### Bulk modulus, volume per atom, Young's modulus and maximum zone-centre phonon frequency without LO shift for a set of crystals that contain tantalum

The following table collects the calculated bulk modulus, volume per atom, Young's modulus and maximum zone-centre phonon frequency without LO shift of 11 crystals that contain tantalum. The calculations were carried out in SevenNet 0.13.0 at the SevenNet-l3i5 level.

| crystal | structure | bulk modulus (GPa) | volume per atom (Å³) | Young's modulus (GPa) | max. phonon at Γ, no LO shift (cm⁻¹) |
|---|---|---|---|---|---|
| TaNbSi3C5 | P3m1 | 192.75 | 12.0 | 189.69 | 810 |
| Sr2TaFeO6 | P4/mmm | 150.79 | 13.1 | 219.71 | 726 |
| TiTa2RuO8 | P2/m | 227.84 | 11.5 | 188.67 | 716 |
| TaNbN2 | Pmma | 324.72 | 10.9 | 415.30 | 693 |
| CaTaO3 | cubic perovskite | 197.41 | 13.0 | 144.60 | 635 |
| TaVMoC3 | P3m1 | 306.46 | 10.3 | 299.61 | 625 |
| HfTa3O8 | Pmmm | 241.53 | 12.2 | 187.85 | 620 |
| TaNbB2 | Amm2 | 259.05 | 11.5 | 362.63 | 547 |
| Ta2CrWP4 | P3m1 | 187.81 | 14.9 | 247.57 | 417 |
| YTaS4 | C2/c | 69.82 | 22.0 | 73.66 | 413 |
| TiTa2CrW2 | C2/m | 225.49 | 16.4 | 158.78 | 314 |

The bulk modulus ranges from 69.82 GPa for YTaS4 to 324.72 GPa for TaNbN2. Crystals with a higher bulk modulus tend to have a smaller volume per atom. An exception is TiTa2CrW2 compared with TaNbSi3C5. Although TiTa2CrW2 has the higher bulk modulus, 225.49 GPa against 192.75 GPa, its volume per atom of 16.4 Å³ is larger than the 12.0 Å³ of TaNbSi3C5.